Crystals that contain bromine, calculated band gap and refractive index

We calculated the band gap and refractive index of 17 crystals that contain bromine with PBE+D3(BJ), using VASP 6.6.1. The results are collected in the table.

| crystal | structure | band gap (eV) | long-wavelength refractive index |
|---|---|---|---|
| LiBr | rock salt | 5.24 | 1.877 |
| BiBr3 | C2/m | 2.69 | 2.197 |
| Mg4I3Br5 | Cm | 3.66 | 1.936 |
| Bi2IBrO2 | P4mm | 1.59 | 2.702 |
| BeBr2 | Ibam | 5.34 | 1.767 |
| LiInBr4 | Cmmm | 1.51 | 2.094 |
| CdGeBr6 | R3 | 1.29 | 2.176 |
| CsBr | CsCl type | 4.46 | 1.743 |
| BeBrF | Ima2 | 5.24 | 1.541 |
| Sr2I3Br | P3m1 | 3.79 | 1.860 |
| HfCdBr6 | R3 | 2.81 | 2.042 |
| Mg2BrCl3 | Cm | 4.94 | 1.734 |
| ZnGeBr6 | R3 | 1.35 | 2.224 |
| Au4BrCl3 | Imm2 | 1.57 | 2.364 |
| InBrO | Pmmn | 2.06 | 2.050 |
| CdBr2 | R-3m | 2.72 | 2.035 |
| Sb2S2IBr | Pmn2_1 | 1.70 | 3.148 |

The refractive index and the band gap mostly moved in opposite directions: where the refractive index was higher, the band gap was usually smaller. Comparing Sb2S2IBr with CdGeBr6 gave an exception. Sb2S2IBr had a higher refractive index, 3.148 against 2.176, and still a band gap that was larger, 1.70 eV against 1.29 eV. Taking only the 4 crystals that contain iodine gave a mean refractive index of 2.412. The other crystals averaged 1.988. Calculated with PBE+D3(BJ), band gaps are usually below the measured ones.